## Table of Young's modulus, basal-plane phonon-limited resistivity at 300 K, electron mean free path at 300 K and Drude plasma energy for crystals that contain aluminium

I have now computed Young's modulus, basal-plane phonon-limited resistivity at 300 K, electron mean free path at 300 K and Drude plasma energy for 9 crystals that contain aluminium with PBEsol, running the unnamed code, and the results are collected in the following table.

```
crystal            Young's modulus (GPa)  basal-plane phonon-limited resistivity at 300 K (μΩ cm)  electron mean free path at 300 K (nm)  Drude plasma energy (eV)
Hf2Al3Rh (R-3m)                   226.60                                                     47.6                                      4                      3.79
Ta3AlRu2 (P4/mmm)                 225.40                                                     35.5                                      4                      3.99
AlCuRu2 (I-4m2)                   192.07                                                     58.5                                      2                      4.16
Al3PtRhRu (P4mm)                  259.05                                                     10.0                                     38                      4.31
TiAl2Ir (I-4m2)                   188.77                                                     78.2                                      3                      4.31
Al3Co2Ag (P4/mmm)                 176.70                                                     12.2                                     16                      4.44
Al2CuRh3 (P4/mmm)                 261.85                                                      7.7                                     15                      4.95
Ta2AlC (R3m)                      323.36                                                      9.4                                     11                      5.03
TaAl2Cu (P4/mmm)                  233.65                                                      8.4                                     21                      5.05
```

- I see a general tendency for a higher basal-plane phonon-limited resistivity at 300 K to go with a lower Young's modulus.
- I note an exception in Hf2Al3Rh compared with Al3Co2Ag: its basal-plane phonon-limited resistivity at 300 K is higher (47.6 μΩ cm versus 12.2 μΩ cm), while its Young's modulus is higher (226.60 GPa versus 176.70 GPa).
- The Young's modulus ranges from 176.70 GPa for Al3Co2Ag to 323.36 GPa for Ta2AlC.